This entry lists 15 crystals of space group P4/mmm together with their density of states near the Fermi level and Fermi velocity, which I obtained from LDA calculations in FLEUR. The geometries come from an earlier relaxation with PBEsol. The column with mean atomic mass is taken from the formula, not from any calculation.

```
crystal  DOS within 0.2 eV of the Fermi level (states/eV per atom)  mean Fermi velocity (×10⁵ m/s)  mean atomic mass (u)
MnCo2Ni                                                       1.55                             2.2                    58
Ti2ZnAg                                                       1.30                             3.0                    67
TiTaW2                                                        1.18                             5.1                   149
FeCoPt2                                                       0.87                             3.6                   126
Fe2CoPd                                                       0.85                             3.0                    69
TiRu2W                                                        0.72                             4.5                   108
BaMnAu2                                                       0.68                             4.6                   147
In2CoCu                                                       0.50                             4.9                    88
MgNbC2                                                        0.49                             4.6                    35
ZrVC2                                                         0.47                             4.0                    42
ZrTaN2                                                        0.39                             9.3                    75
HfTiPC                                                        0.38                             5.7                    67
ZrTaCN                                                        0.32                             8.9                    75
Al2CuRh                                                       0.30                             7.2                    55
Cd2TeS                                                        0.27                             5.3                    96
```

- The highest Fermi velocity here belongs to ZrTaN2, at 9.3 ×10⁵ m/s. At the other end is MnCo2Ni, with 2.2 ×10⁵ m/s.
- Where the Fermi velocity is higher, the density of states near the Fermi level tends to be lower, with some exceptions.
- TiTaW2 does not fit this: its Fermi velocity is higher than that of ZrVC2 (5.1 ×10⁵ m/s against 4.0 ×10⁵ m/s), yet its density of states near the Fermi level is higher (1.18 states/eV per atom against 0.47 states/eV per atom).
- I see the same kind of exception for ZrTaN2 and Cd2TeS. With 9.3 ×10⁵ m/s, ZrTaN2 has a higher Fermi velocity than Cd2TeS with 5.3 ×10⁵ m/s, but its density of states near the Fermi level of 0.39 states/eV per atom is higher than the 0.27 states/eV per atom of Cd2TeS.
- The 3 crystals that contain tantalum have a mean Fermi velocity of 7.8 ×10⁵ m/s, the others one of 4.4 ×10⁵ m/s.